We ran r2SCAN+D4 calculations in the unnamed code for 6 crystals of two elements and report their mean nearest-neighbour distance, Fermi velocity and density of states near the Fermi level in the following table.

```
crystal,structure,mean nearest-neighbour distance (Å),mean Fermi velocity (×10⁵ m/s),DOS within 0.2 eV of the Fermi level (states/eV per atom)
LaN2,I4/mmm,1.692,4.736,0.624
LaO2,I4/mmm,2.140,5.480,0.391
CuS,P4_2/mmc,2.277,6.342,0.382
LaH2,fluorite,2.440,5.393,0.300
In2Au,antifluorite,2.832,12.086,0.327
LaHg,CsCl type,3.366,3.142,1.402
```

The density of states near the Fermi level ranges from 0.300 states/eV per atom for LaH2 to 1.402 states/eV per atom for LaHg. As a rule, the Fermi velocity tends to be lower where the density of states near the Fermi level is higher. Compare CuS and LaH2: CuS has a higher density of states near the Fermi level, 0.382 states/eV per atom against 0.300 states/eV per atom, and still its Fermi velocity of 6.342 ×10⁵ m/s is higher than the 5.393 ×10⁵ m/s of LaH2.